## Results for crystals of the CsCl type: Fermi velocity and density of states near the Fermi level

This section reports Fermi velocity and density of states near the Fermi level of 16 crystals of the CsCl type, computed with SCAN in VASP 6.6.1. The calculations were performed on structures previously relaxed with PBEsol. The mean atomic mass requires no calculation beyond the formula of each crystal.

```
crystal  mean atomic mass (u)  mean Fermi velocity (×10⁵ m/s)  DOS within 0.2 eV of the Fermi level (states/eV per atom)
GdCu                    110.4                           4.770                                                        0.8
CoNi                     58.8                           4.108                                                        0.9
AgW                     145.9                           3.995                                                        1.1
ZnCu                     64.5                          14.008                                                        0.2
PtSi                    111.6                          10.555                                                        0.3
FePd                     81.1                           3.619                                                        1.0
CoCu                     61.2                           3.785                                                        0.8
FePt                    125.5                           3.871                                                        1.0
ZrCu                     77.4                           2.792                                                        1.4
MnW                     119.4                           4.166                                                        1.0
TiTa                    114.4                           3.967                                                        1.9
GdCd                    134.8                           4.746                                                        0.6
NbRu                     97.0                           3.385                                                        1.4
CoPd                     82.7                           4.468                                                        0.6
FeNi                     57.3                           3.390                                                        1.2
LiAu                    102.0                           9.205                                                        0.2
```

In general, the density of states near the Fermi level is lower where the Fermi velocity is higher. The relation is a tendency, not a rule. MnW and CoCu do not follow this tendency. MnW has the higher Fermi velocity (4.166 ×10⁵ m/s against 3.785 ×10⁵ m/s), but its density of states near the Fermi level (1.0 states/eV per atom) is higher than that of CoCu (0.8 states/eV per atom). Another case: with Fermi velocity values of 3.967 ×10⁵ m/s for TiTa and 3.619 ×10⁵ m/s for FePd, TiTa has the higher Fermi velocity, while its density of states near the Fermi level of 1.9 states/eV per atom is higher than the value of 1.0 states/eV per atom found for FePd. AgW and TiTa have nearly the same Fermi velocity (3.995 ×10⁵ m/s and 3.967 ×10⁵ m/s) but clearly different densities of states near the Fermi level (1.1 states/eV per atom and 1.9 states/eV per atom).